# Table of calculated Poisson's ratio and shear modulus for crystals of space group R-3m

The Poisson's ratio and shear modulus reported here for 9 crystals of space group R-3m are calculated values. They were obtained with UPET, using PET-OMat-S.

| crystal | Poisson's ratio | shear modulus (GPa) |
|---|---|---|
| AlRh | 0.3066 | 74 |
| SrZrN2 | 0.2135 | 103 |
| Cu2PI | 0.3521 | 20 |
| Pb2TeSe | 0.3137 | 19 |
| Zr2VZn3 | 0.3245 | 38 |
| KN3 | 0.3642 | 5 |
| CrMoC2 | 0.2725 | 135 |
| Lu2BiSb | 0.2747 | 29 |
| Al2Cu2Ag | 0.3471 | 38 |

With 0.3642, KN3 has the highest Poisson's ratio of all crystals in the table, whereas the Poisson's ratio of SrZrN2 is lowest, at 0.2135. In general, a higher shear modulus is accompanied by a lower Poisson's ratio. Counter to this tendency, the Poisson's ratio of Al2Cu2Ag (0.3471) is higher than that of Pb2TeSe (0.3137), even though the shear modulus of Al2Cu2Ag is higher (38 GPa vs 19 GPa).